For 15 sheets that contain tungsten, the ionisation energy and minimum direct gap were computed with HSE06@PBE in GPAW 26.7.0, and the results appear in the table. The atomic positions and cells came from an earlier relaxation with PBE+D3(BJ).

```
crystal                             form  ionisation energy (eV)  minimum direct gap (eV)
ZnWO4                       single layer                     9.0                     5.51
WMoO4                       single layer                     6.9                     2.51
WO2                             2 layers                     6.6                     2.45
WMo3S8                      single layer                     6.0                     2.41
W2MoS6                      single layer                     6.0                     2.44
WS2                         single layer                     5.9                     2.47
WMo2Se2S4                   single layer                     5.7                     2.29
W2MoSe2S4                   single layer                     5.7                     2.33
WMo2Se4S2                   single layer                     5.5                     2.19
Au2WS4                          2 layers                     5.5                     1.85
WMoS4                           4 layers                     5.4                     2.05
WSe2       turned 180°, Se over a hollow                     5.2                     2.30
WMoSe4                          5 layers                     5.0                     1.60
WMoTe4                      single layer                     4.9                     1.67
WTeSe                           4 layers                     4.2                     1.97
```

At one end of the range was ZnWO4, with an ionisation energy of 9.0 eV. At the other was WTeSe, with 4.2 eV. Crystals with a higher ionisation energy mostly had a larger minimum direct gap as well. The tendency did not hold for Au2WS4 and WSe2. Although Au2WS4 had the higher ionisation energy, 5.5 eV against 5.2 eV, its minimum direct gap was smaller (1.85 eV against 2.30 eV). The mean ionisation energy was 7.5 eV for the 3 crystals that contain oxygen and 5.4 eV for the remainder.